### Results for crystals that contain silicon: effective electron mass and band gap

This page collects calculated effective electron mass and band gap for 9 crystals that contain silicon. The calculations used PW91 as implemented in SIESTA 5.4.2. Structures come from an earlier relaxation with PBE. Unlike the other columns, the mean atomic mass needs no calculation and follows from the formula.

```
crystal      structure  electron mass (mₑ)  mean atomic mass (u)  band gap (eV)
SiC             P6_3mc                 0.5                    20           2.06
Ca2TiSiO6       P4/mmm                 1.0                    25           2.18
Hf2SiGeO8          I-4                 1.2                    49           4.32
SiO2            Pna2_1                 0.7                    20           6.00
SnSiO4           F-43m                 0.5                    35           2.65
Si4BiSb3O14       R-3m                 0.4                    41           2.01
TiSiO4           F-43m                 3.6                    23           3.97
SiGeO4           F-43m                 0.6                    27           3.99
Si4GeSn           Imm2                 0.3                    51           0.36
```

The band gap mostly follows the effective electron mass. A crystal whose effective electron mass is larger usually also has a larger band gap. The tendency does not hold for TiSiO4 and SiO2. With an effective electron mass of 3.6 mₑ against 0.7 mₑ, TiSiO4 still has a band gap of 3.97 eV, which is smaller than the 6.00 eV of SiO2.

Likewise, Ca2TiSiO6 has a larger effective electron mass than SiGeO4 (1.0 mₑ against 0.6 mₑ) but a band gap that is smaller (2.18 eV against 3.99 eV). Of all entries, SiO2 reaches the largest band gap with 6.00 eV, while Si4GeSn stays at 0.36 eV, the smallest value listed.

PW91 tends to give band gaps below the measured values.